This memo covers 6 crystals of space group P-3 that contain oxygen. For each one the table gives the lattice parameter a and effective hole mass, calculated with PBEsol in GPAW 26.7.0.

<table>
<tr><th>crystal</th><th>a (Å)</th><th>hole mass (mₑ)</th></tr>
<tr><td>K2TeO3</td><td>6.2663</td><td>2.1</td></tr>
<tr><td>K3NaW2O6</td><td>6.2501</td><td>2.4</td></tr>
<tr><td>K3NaTe2O6</td><td>6.0968</td><td>1.9</td></tr>
<tr><td>K3NaSe2O6</td><td>5.9631</td><td>2.0</td></tr>
<tr><td>KNa3Te2O6</td><td>5.9124</td><td>1.7</td></tr>
<tr><td>Na2TeO3</td><td>5.7635</td><td>2.9</td></tr>
</table>

Comparing lattice parameter a with effective hole mass across these crystals gives no recognisable trend. No crystal in the table exceeds K2TeO3 in lattice parameter a (6.2663 Å), and none falls below Na2TeO3 (5.7635 Å).